**Computed densities of states near the Fermi level for crystals that contain antimony**

The table below holds the densities of states near the Fermi level of 10 crystals that contain antimony, obtained from vdW-DF2 calculations performed in SIESTA 5.4.2. Before the calculations, each crystal structure was relaxed with PBEsol. The mean atomic mass is not a calculated result but follows from the chemical formula.

```
crystal,structure,mean atomic mass (u),DOS within 0.2 eV of the Fermi level (states/eV per atom)
Co3Cu3Sb2,Amm2,76.4,0.9
MnSb,NiAs type,88.3,0.7
TlGe2SbN4,I-4,65.9,0.5
MnAuSb,P4/nmm,124.6,0.5
AgAuSb,P4/nmm,142.2,0.3
CuAuSb,P4/nmm,127.4,0.3
Cu2Sb,P4/nmm,83.0,0.3
BaZnPdSb2,P4/nmm,110.5,0.3
AlIn3SbN3,Pm,66.9,0.2
Al2GaBSb4,P3m1,77.7,0.0
```

The density of states near the Fermi level varies without a discernible dependence on the mean atomic mass.